**Computed band gap, mean nearest-neighbour distance and formation energy of crystals that contain oxygen**

We calculated the band gap, mean nearest-neighbour distance and formation energy of 8 crystals that contain oxygen with PBEsol in VASP, and the table collects the results. The formula alone fixes the mean atomic mass, so this column is not a calculated result.

```
crystal            mean atomic mass (u)  band gap (eV)  mean nearest-neighbour distance (Å)  formation energy (eV/atom)
IrTeO (P3m1)                        112            0.0                                2.340                      −0.016
Zr3Hf3O2 (P312)                     105            0.0                                2.230                      −1.476
HfNbRu2O8 (P2/m)                     50            0.0                                1.989                      −2.084
Sr3LiSbO6 (R-3c)                     44            3.3                                2.153                      −2.509
MgCu2WO6 (R3)                        43            0.0                                1.951                      −1.624
Si4GeSnO12 (C222)                    28            3.6                                1.642                      −2.399
MgAlGaO4 (Cm)                        26            3.1                                1.901                      −2.653
Si3GeO8 (R3m)                        24            4.8                                1.617                      −2.539
```

IrTeO has the highest formation energy in the table, −0.016 eV/atom, and MgAlGaO4 the lowest, −2.653 eV/atom. Comparing any two crystals, the one with the higher formation energy usually has the higher mean atomic mass too. The tendency does not hold for MgCu2WO6 and HfNbRu2O8. Although MgCu2WO6 has the higher formation energy, −1.624 eV/atom compared with −2.084 eV/atom, its mean atomic mass of 43 u is lower than the 50 u of HfNbRu2O8.